**Worked example with point defects in crystals that contain bismuth: maximum gap near the Fermi level, change in volume per atom and distance to the site's neighbours**

Below you will find 8 point defects in crystals that contain bismuth. Their maximum gap near the Fermi level, change in volume per atom and distance to the site's neighbours were calculated with r2SCAN+D3(BJ), and VASP 6.6.1 was the program used.

```
crystal    crystal structure                      defect  max. gap near the Fermi level (eV)  change in volume (%)  mean distance to neighbours (Å)
BiSCl                   Pnma                    12.5% Sb                                0.99                  4.43                             3.01
Bi2Te3                  R-3m   I-doped, cell of 35 atoms                                0.73                  0.99                             3.27
BiS2                    C2/m  Pb-doped, cell of 36 atoms                                1.23                 -0.18                             2.91
BiSBr                   Pnma  Cd-doped, cell of 24 atoms                                1.75                 -0.89                             2.77
Bi2Te2S                 R-3m  Sb-doped, cell of 35 atoms                                0.43                 -1.17                             2.98
Bi3SbTe6                 R3m                    5.56% As                                0.40                 -2.13                             2.82
BiI                     C2/m  Se-doped, cell of 24 atoms                                0.61                 -2.39                             2.74
Bi2Sb4Te9              P-3m1                    11.1% As                                0.25                 -4.61                             2.93
```

Looking down the column, Cd-doped BiSBr has the largest maximum gap near the Fermi level in the table (1.75 eV), while Bi2Sb4Te9 with 11.1% As has the smallest (0.25 eV). As a general pattern, the change in volume per atom tends to be larger where the maximum gap near the Fermi level is larger. Some crystals may not follow it. Not every pair follows it. Compare Cd-doped BiSBr and BiSCl with 12.5% Sb: the maximum gap near the Fermi level of Cd-doped BiSBr is 1.75 eV, that of BiSCl with 12.5% Sb is 0.99 eV, but for the change in volume per atom we find -0.89 % for Cd-doped BiSBr and 4.43 % for BiSCl with 12.5% Sb, so the change in volume per atom of Cd-doped BiSBr is smaller.